The table below lists the band gap, mean nearest-neighbour distance and formation energy of 8 crystals that contain cadmium, all of which were calculated with WC in SIESTA.

```
crystal     structure  band gap (eV)  mean nearest-neighbour distance (Å)  formation energy (eV/atom)
Cd5Se2S3         R-3m          0.000                               2.7471                     -0.5710
ZnCd4Te4Se        R3m          0.470                               2.6959                     -0.2880
CdHg3Se4        P-43m          0.000                               2.6595                     -0.3322
CdCoSb4        P2_1/c          0.000                               2.5669                      0.0607
Cd2Hg5S7          R3m          0.000                               2.5532                     -0.3757
ScCdS2Cl         P2/m          1.018                               2.5468                     -1.2423
Mg2Zn5CdO8         Pm          1.015                               1.9792                     -1.7624
Mn2Cd2O7        Fd-3m          0.000                               1.9255                     -1.4412
```

At 2.7471 Å, the mean nearest-neighbour distance of Cd5Se2S3 is the largest in the table, whereas Mn2Cd2O7 has the smallest mean nearest-neighbour distance, with 1.9255 Å. In most cases, the crystals with a larger mean nearest-neighbour distance are also the ones whose formation energy is higher, so the two properties tend to rise together. Not all crystals fit this pattern, as the case of Cd5Se2S3 and CdCoSb4 shows: the mean nearest-neighbour distance of Cd5Se2S3 is larger (2.7471 Å against 2.5669 Å), while its formation energy is lower (-0.5710 eV/atom against 0.0607 eV/atom). Although the mean nearest-neighbour distance of Cd2Hg5S7 (2.5532 Å) is almost equal to that of ScCdS2Cl (2.5468 Å), the two crystals differ clearly in formation energy, with -0.3757 eV/atom and -1.2423 eV/atom.

It is known that WC tends to give band gaps that are smaller than those measured. However, such calculations say nothing about whether all of these crystals can be made, and some exist only as theoretical structures.